**Degree of spin polarisation near the Fermi level and density of states near the Fermi level of crystals that contain manganese from calculation**

For 16 crystals that contain manganese, the following table gives the degree of spin polarisation near the Fermi level and density of states near the Fermi level. These values come from calculations with r2SCAN, carried out in GPAW 26.7.0. The structures used here were not relaxed with the same method but had been relaxed beforehand with PBE.

\begin{tabular}{lrr}
\hline
crystal & degree of spin polarisation (\%) & DOS within 0.2 eV of the Fermi level (states/eV per atom) \\
\hline
MnCdTe2 (P-3m1) & 79.1 & 0.093 \\
MnCdTe2 (P4/mmm) & 79.1 & 0.210 \\
MnZnAlCu (P4mm) & 4.5 & 0.373 \\
Mn3Zn2Tl (P4/mmm) & 43.5 & 0.454 \\
Mn2TeO (P3m1) & 35.2 & 0.456 \\
La2MnCoO6 (Fm-3m) & 99.9 & 0.458 \\
MnMoP2 (P-3m1) & 4.4 & 0.470 \\
Mn4FeNi5 (P4/mmm) & 49.8 & 0.511 \\
MnNi2Sn (Heusler) & 24.6 & 0.530 \\
MnGaPtRu (F-43m) & 78.7 & 0.544 \\
MnCrSe2 (P-3m1) & 29.2 & 0.572 \\
MnZn (CsCl type) & 47.1 & 0.587 \\
Mn3Al (Fm-3m) & 47.6 & 0.677 \\
MnFeCo2 (Cmm2) & 15.9 & 0.685 \\
Mn4Ni5Pt (P4/mmm) & 59.3 & 0.704 \\
MnGaNi2 (Heusler) & 50.7 & 0.710 \\
\hline
\end{tabular}

In this table, the density of states near the Fermi level and the degree of spin polarisation near the Fermi level show no clear relation to each other. Mn3Zn2Tl and La2MnCoO6 have nearly the same density of states near the Fermi level, 0.454 states/eV per atom and 0.458 states/eV per atom, yet their degree of spin polarisation near the Fermi level differs clearly, at 43.5 % and 99.9 % respectively. The two ends of the table in degree of spin polarisation near the Fermi level are La2MnCoO6, with 99.9 %, and MnMoP2, with 4.4 %, the former having the highest degree of spin polarisation near the Fermi level and the latter the lowest degree of spin polarisation near the Fermi level.